Calculated band gap, volume per atom and formation energy for a set of crystals of space group I4/mmm

I calculated the band gap, volume per atom and formation energy of 12 crystals of space group I4/mmm with PBE+D3 in CP2K. The results are in the table.

| crystal | band gap (eV) | volume per atom (Å³) | formation energy (eV/atom) |
|---|---|---|---|
| Cs3RbBr2Cl2 | 4.333 | 47.082 | -2.060 |
| CsRb3Br2Cl2 | 4.368 | 43.157 | -2.050 |
| SnBi4 | 0.000 | 31.084 | 0.145 |
| Bi4Sb | 0.000 | 30.486 | 0.182 |
| Ca5Te4O | 1.228 | 28.957 | -1.799 |
| CsO2 | 0.000 | 25.037 | -0.870 |
| Ag2Te | 0.000 | 24.914 | 0.027 |
| BaAg2Se2 | 0.713 | 24.502 | -0.903 |
| Ca5Se4O | 1.923 | 24.036 | -2.137 |
| Ag2Se | 0.000 | 21.596 | -0.013 |
| Ca5S4O | 2.362 | 21.445 | -2.350 |
| Bi2SO2 | 0.689 | 18.182 | -0.977 |

The formation energy ranges from -2.350 eV/atom for Ca5S4O to 0.182 eV/atom for Bi4Sb. There is a tendency for the formation energy to be lower in crystals whose band gap is larger. CsRb3Br2Cl2 and Ca5Se4O go against this. The band gap of CsRb3Br2Cl2 is larger (4.368 eV against 1.923 eV), but its formation energy is higher (-2.050 eV/atom against -2.137 eV/atom). For the 3 crystals that contain calcium, the formation energy averages -2.095 eV/atom. The remaining crystals average -0.724 eV/atom. The formation energy increases step by step along Ca5S4O -2.350 eV/atom, Ca5Se4O -2.137 eV/atom, Ca5Te4O -1.799 eV/atom, where only one element moves down a group.